Calculated band gaps for crystals of three elements

The table listed the band gaps of 8 crystals of three elements, calculated with B3PW91 in VASP. Structural relaxation had been carried out earlier with a different method, r2SCAN+D3(BJ). Mean atomic masses were taken from the composition given by each formula and were not part of the calculated results.

```
crystal   structure  band gap (eV)  mean atomic mass (u)
AlGeTe3       P-31m           2.07                    96
SnSeS            Pc           2.66                    77
BiAsTe3        C2/m           0.89                   133
AlSnTe3       P-31m           1.40                   106
GeSeS            Pc           2.88                    61
ZrHf4S10       C2/m           2.15                    75
SbAsTe3        C2/m           0.62                   116
WSeS             Cm           1.98                    98
```

A larger band gap mostly went together with a lower mean atomic mass. Compared with ZrHf4S10, SnSeS had a larger band gap, 2.66 eV against 2.15 eV, but a higher mean atomic mass, 77 u against 75 u, contrary to the tendency. Of the crystals listed, GeSeS had the largest band gap, 2.88 eV, and SbAsTe3 had the smallest band gap, 0.62 eV. For the 4 crystals that contain sulfur, the mean band gap came to 2.42 eV. The remaining crystals averaged 1.24 eV.